Substitution energy and distance to the site's neighbours of point defects in crystals that contain oxygen

The table lists the substitution energy and distance to the site's neighbours of 12 point defects in crystals that contain oxygen, calculated with PBE in VASP 6.6.1.

\begin{tabular}{lrrrr}
\hline
crystal & crystal structure & defect & substitution energy (eV) & mean distance to neighbours (Å) \\
\hline
CsOs2O6 & Fd-3m & Sr-doped, cell of 36 atoms & -1.6 & 2.937 \\
Sr2HfTiO6 & I4/m & Pb-doped, cell of 30 atoms & 4.2 & 2.873 \\
GaInCu2O4 & P-3m1 & Pb-doped, cell of 32 atoms & 2.4 & 2.341 \\
ScGa2InO6 & R3 & Cd-doped, cell of 40 atoms & 2.9 & 2.286 \\
AlGaO3 & R3c & Hg-doped, cell of 40 atoms & 6.3 & 2.269 \\
CrInH2O4 & Pm & Sn-doped, cell of 32 atoms & 1.2 & 2.239 \\
MgZn3Cd2O6 & P3m1 & Ag-doped, cell of 36 atoms & 3.5 & 2.233 \\
ZnO & rock salt & Mg-doped, cell of 32 atoms & -2.9 & 2.141 \\
MgAlInO4 & R3m & Zn-doped, cell of 28 atoms & 2.6 & 1.998 \\
Ir3WO8 & Cmmm & N-doped, cell of 24 atoms & 1.5 & 1.929 \\
ZrHfSi2O8 & I-4m2 & Al-doped, cell of 36 atoms & 2.6 & 1.742 \\
SiO2 & P3\_121 & B-doped, cell of 27 atoms & 4.2 & 1.471 \\
\hline
\end{tabular}

At 2.937 Å, the distance to the site's neighbours of Sr-doped CsOs2O6 is the largest in the table. The smallest is that of B-doped SiO2, at 1.471 Å. Here the substitution energy shows no consistent relation to the distance to the site's neighbours. The defects are in the neutral charge state, and their energies are given for exchange of atoms with the pure elements.